# Computed band gap, ionisation energy and electron affinity of films with (100) faces that contain oxygen

This table holds 11 films with (100) faces that contain oxygen. Its columns give the band gap, ionisation energy and electron affinity. All values came from HSE06 calculations in VASP. Before these calculations, the structures were relaxed with PBEsol.

| crystal | crystal structure | film | band gap (eV) | ionisation energy (eV) | electron affinity (eV) |
|---|---|---|---|---|---|
| ThZrAg2P2O2(100) | – | 8 Å, Zr at the surface | 0.67 | 4.153 | 3.482 |
| La2Zn2SbAsO2(100) | – | 8 Å, As at the surface | 1.46 | 3.209 | 1.747 |
| GeSnO4(100) | Cmmm | 9.7 Å | 2.02 | 8.864 | 6.847 |
| GaInO3(100) | C2/m | 12.7 Å | 3.47 | 7.801 | 4.332 |
| BaBiBrO2(100) | I4mm | 4.1 Å | 3.77 | 6.268 | 2.498 |
| ZrO2(100) | P4_2/nmc | 5.4 Å | 4.03 | 5.653 | 1.618 |
| LaTaSi2O8(100) | I-4m2 | 10.3 Å | 4.59 | 8.072 | 3.478 |
| HfTiO4(100) | C2 | 9.7 Å | 4.69 | 8.718 | 4.033 |
| GeO2(100) | P4_12_12 | 9.9 Å | 4.97 | 9.672 | 4.700 |
| ZrGeO4(100) | I-4m2 | 3.8 Å | 4.97 | 8.921 | 3.947 |
| MgGeO3(100) | C2/m | 6.2 Å | 5.39 | 9.201 | 3.810 |

The band gap ranged from 0.67 eV for ThZrAg2P2O2(100) to 5.39 eV for MgGeO3(100). A larger band gap generally went with a higher ionisation energy. This was a tendency, not a strict rule. An exception appeared with ZrO2(100). Its band gap of 4.03 eV exceeded the 2.02 eV of GeSnO4(100). Its ionisation energy of 5.653 eV was nonetheless lower than that of GeSnO4(100), which was 8.864 eV.